Electron–phonon coupling constant, volume per atom and electron mean free path at 300 K of crystals that contain hafnium

The table lists the electron–phonon coupling constant, volume per atom and electron mean free path at 300 K of 13 crystals that contain hafnium, calculated with PBEsol in the unnamed plane-wave code.

```json
[
  {"crystal": "ZrHfC2", "structure": "P-6m2", "electron–phonon coupling λ": 0.22, "volume per atom (Å³)": 12.44, "electron mean free path at 300 K (nm)": 19.2},
  {"crystal": "ZrHf2TiN4", "structure": "I4/mmm", "electron–phonon coupling λ": 0.85, "volume per atom (Å³)": 11.05, "electron mean free path at 300 K (nm)": 3.9},
  {"crystal": "ZrHf3CN3", "structure": "Amm2", "electron–phonon coupling λ": 0.52, "volume per atom (Å³)": 11.73, "electron mean free path at 300 K (nm)": 7.8},
  {"crystal": "Hf4BN3", "structure": "Pm-3m", "electron–phonon coupling λ": 0.51, "volume per atom (Å³)": 11.88, "electron mean free path at 300 K (nm)": 7.5},
  {"crystal": "ZrHfSiGe", "structure": "P4/mmm", "electron–phonon coupling λ": 0.22, "volume per atom (Å³)": 19.19, "electron mean free path at 300 K (nm)": 11.7},
  {"crystal": "HfAlNi2", "structure": "Heusler", "electron–phonon coupling λ": 0.66, "volume per atom (Å³)": 13.65, "electron mean free path at 300 K (nm)": 3.0},
  {"crystal": "HfTaCN", "structure": "R3m", "electron–phonon coupling λ": 0.65, "volume per atom (Å³)": 11.24, "electron mean free path at 300 K (nm)": 5.3},
  {"crystal": "HfTaN2", "structure": "P6_3/mmc", "electron–phonon coupling λ": 1.27, "volume per atom (Å³)": 10.88, "electron mean free path at 300 K (nm)": 2.4},
  {"crystal": "ZrHf2CN2", "structure": "P3m1", "electron–phonon coupling λ": 0.62, "volume per atom (Å³)": 11.86, "electron mean free path at 300 K (nm)": 7.2},
  {"crystal": "ZrHf2C3", "structure": "I4/mmm", "electron–phonon coupling λ": 0.17, "volume per atom (Å³)": 12.39, "electron mean free path at 300 K (nm)": 22.2},
  {"crystal": "HfTi2TaN4", "structure": "I-4m2", "electron–phonon coupling λ": 1.21, "volume per atom (Å³)": 10.17, "electron mean free path at 300 K (nm)": 2.5},
  {"crystal": "Hf3TiN4", "structure": "Pmmm", "electron–phonon coupling λ": 0.77, "volume per atom (Å³)": 10.96, "electron mean free path at 300 K (nm)": 4.4},
  {"crystal": "HfRu", "structure": "CsCl type", "electron–phonon coupling λ": 0.11, "volume per atom (Å³)": 16.53, "electron mean free path at 300 K (nm)": 47.1}
]
```

In most cases, the crystals with the larger volume per atom have the smaller electron–phonon coupling constant. The tendency does not hold for HfAlNi2 and ZrHf3CN3. Although HfAlNi2 has a larger volume per atom, 13.65 Å³ compared with 11.73 Å³, its electron–phonon coupling constant of 0.66 is larger than the 0.52 of ZrHf3CN3. The volume per atom is largest for ZrHfSiGe and smallest for HfTi2TaN4.